A comparison of density of states near the Fermi level, degree of spin polarisation near the Fermi level and maximum atomic spin moment for crystals of four elements

In the following table I have gathered the density of states near the Fermi level, degree of spin polarisation near the Fermi level and maximum atomic spin moment of 9 crystals of four elements, which were obtained from SCAN calculations carried out in VASP 6.6.1. All calculations were done on structures that had previously been relaxed with rev-vdW-DF2. It should be said that the mean atomic mass does not come from the calculations but simply from the formula of each crystal.

```
crystal    structure  DOS within 0.2 eV of the Fermi level (states/eV per atom)  degree of spin polarisation (%)  max. spin moment of an atom (μB)  mean atomic mass (u)
InFePI          P4mm                                                      0.630                               44                               2.3                 82.13
CrWSb2Cl2      P-6m2                                                      0.859                               51                               3.8                 91.71
VGe2SbTe5       P3m1                                                      0.377                               80                               2.4                106.22
TiSiSnC          R3m                                                      0.491                               52                               0.4                 51.67
VWSeS3          P3m1                                                      0.182                               56                               1.0                 68.32
VMoSe2S2       P-6m2                                                      0.286                               37                               1.0                 61.49
FeCuSO        P4/nmm                                                      0.524                               36                               3.8                 41.86
VWTeSe3         P3m1                                                      0.184                               27                               1.2                 99.88
FeCuTeO       P4/nmm                                                      0.642                               53                               3.7                 65.75
```

Crystals with a larger maximum atomic spin moment tend to have a higher density of states near the Fermi level as well, although this is a general tendency and not a strict rule. An example that breaks the trend is VWTeSe3, whose maximum atomic spin moment of 1.2 μB is larger than the 0.4 μB of TiSiSnC, but whose density of states near the Fermi level of 0.184 states/eV per atom is lower than the 0.491 states/eV per atom of TiSiSnC.